Overview of point defects in crystals that contain tin with calculated substitution energy and change in volume per atom

We calculate the substitution energy and change in volume per atom of 7 point defects in crystals that contain tin with PBE+D3(BJ), using CP2K 2026.2, and collect the values in the table below.

| crystal | crystal structure | defect | substitution energy (eV) | change in volume (%) |
|---|---|---|---|---|
| Ge3Sn | P3m1 | P-doped, cell of 36 atoms | 0.10 | −0.29 |
| SiGeSn | P3m1 | As-doped, cell of 24 atoms | 0.21 | 0.37 |
| SnP | P-3m1 | Pb-doped, cell of 36 atoms | 0.23 | 0.76 |
| Sn3SeS5 | P3m1 | Te-doped, cell of 36 atoms | 0.82 | 2.10 |
| Ge5Sn3 | P3m1 | Tl-doped, cell of 32 atoms | 0.88 | 0.17 |
| SnGeSiC | R3m | Bi-doped, cell of 28 atoms | 1.49 | 1.90 |
| SiSnC2 | P3m1 | Sb-doped, cell of 32 atoms | 1.73 | −0.18 |

Across these crystals, knowing the change in volume per atom tells little about the substitution energy. Of all entries, Sb-doped SiSnC2 reaches the highest substitution energy (1.73 eV), while P-doped Ge3Sn shows the lowest (0.10 eV). The defect energies refer to neutral defects, with atoms exchanged with the pure elements.